Each of the 13 crystals of space group I-4 that contain germanium in the table was calculated with WC in SIESTA, and the rows give the resulting density, band gap and volume per atom.

```
crystal,density (g/cm³),band gap (eV),volume per atom (Å³)
Cd2GeSnAs4,5.506,0.0,27.0
Cd2GePbAs4,6.024,0.0,27.7
Si9Ge,2.627,0.5,20.6
BaLiAgGeSe4,5.155,0.6,25.8
GeSnSe4,4.788,0.9,29.3
K2BaGeO4,3.702,2.9,19.7
LiGePO4,3.061,3.0,13.5
Zr2TiGeO8,5.632,3.1,10.6
LiAlGeO4,3.280,3.8,12.3
Zr2SiGeO8,5.599,3.9,10.2
Hf2SiGeO8,8.120,4.3,10.0
LiGeBO4,3.612,4.4,10.1
SiGeO4,3.123,4.5,14.6
```

Between the band gap and the density, no consistent trend can be seen here. Of all crystals in the table, Hf2SiGeO8 has the highest density, at 8.120 g/cm³, and Si9Ge the lowest, at 2.627 g/cm³. The band gaps here were obtained with WC, which usually gives smaller values than measurement.